The workflow computed ionisation energy, surface energy and mean nearest-neighbour distance for 12 films with (110) faces. It used PBE as the method and VASP as the program. The results are collected in the following table.

\begin{tabular}{lrrrrr}
\hline
crystal & crystal structure & film & ionisation energy (eV) & surface energy (J/m²) & mean nearest-neighbour distance (Å) \\
\hline
ZnBeO2(110) & I-42d & 4.6 Å & 6.2 & 1.1 & 1.65 \\
ZrTiO4(110) & Pmc2\_1 & 3.6 Å & 7.4 & 0.3 & 1.89 \\
AgIO4(110) & I-42m & 7.4 Å & 6.7 & 0.1 & 1.89 \\
InAlN2(110) & I-42d & 10.1 Å & 5.3 & 1.7 & 1.94 \\
ZnO(110) & rock salt & 6.1 Å & 5.2 & 1.3 & 2.02 \\
Na2HgO2(110) & I4/mmm & 4.9 Å & 4.8 & 0.2 & 2.14 \\
Ba2YTaO6(110) & Fm-3m & 12.0 Å & 5.2 & 1.2 & 2.17 \\
TiCoSb(110) & half-Heusler & 6.2 Å & 4.2 & 1.8 & 2.46 \\
GaAs(110) & zinc blende & 16.3 Å & 4.9 & 0.6 & 2.48 \\
TiPtGe(110) & half-Heusler & 10.6 Å & 4.3 & 1.9 & 2.54 \\
Na2Te(110) & antifluorite & 10.4 Å & 4.7 & 0.3 & 3.10 \\
PbTe(110) & rock salt & 11.6 Å & 4.6 & 0.3 & 3.17 \\
\hline
\end{tabular}

Of all crystals in the table, ZrTiO4(110) has the highest ionisation energy, with 7.4 eV. TiCoSb(110) has the lowest, with 4.2 eV. In this table, a higher ionisation energy tends to go with a smaller mean nearest-neighbour distance. The tendency has exceptions. The tendency does not hold for every pair. For Na2Te(110), the ionisation energy is higher than for TiCoSb(110) (4.7 eV and 4.2 eV), but the mean nearest-neighbour distance is larger (3.10 Å and 2.46 Å). The 6 crystals that contain oxygen have a mean ionisation energy of 5.9 eV. The other crystals have a mean ionisation energy of 4.7 eV.